**Calculated minimum direct gaps for crystals of space group P3m1 that contain nitrogen**

For 15 crystals of space group P3m1 that contain nitrogen, we calculated the minimum direct gaps with r2SCAN in GPAW, and the results are listed in the table. Keep in mind that the structures were not relaxed with the same method: the relaxation was done with PBE. One column is not a result of the calculations at all: the mean atomic mass is given by the formula. Keep in mind that such calculations say nothing about whether every one of these crystals can actually be made, and some are known only on paper.

| crystal | minimum direct gap (eV) | mean atomic mass (u) |
|---|---|---|
| GaSbN2 | 0.781 | 55 |
| YAlIn2N4 | 1.047 | 50 |
| YGaN2 | 1.398 | 47 |
| GaInBN3 | 1.050 | 40 |
| ScAlInN3 | 2.698 | 38 |
| Al2GaInN4 | 1.416 | 37 |
| ScGaN2 | 2.647 | 36 |
| Al3InN4 | 1.729 | 31 |
| YScBN3 | 1.621 | 31 |
| AlGaBN3 | 3.771 | 25 |
| YAl3B2N6 | 2.889 | 23 |
| AlGaB2N4 | 4.183 | 22 |
| MgSiN2 | 2.003 | 20 |
| B2PN | 1.066 | 17 |
| AlBN2 | 5.474 | 16 |

Compare mean atomic mass and minimum direct gap and you find that the higher the mean atomic mass, the smaller the minimum direct gap, in most but not all cases. The tendency does not hold everywhere. Take ScAlInN3 and B2PN: ScAlInN3 has the higher mean atomic mass, 38 u against 17 u, but its minimum direct gap of 2.698 eV is larger than the 1.066 eV of B2PN. If we sort the table by minimum direct gap, AlBN2 comes out on top with 5.474 eV and GaSbN2 at the bottom with 0.781 eV.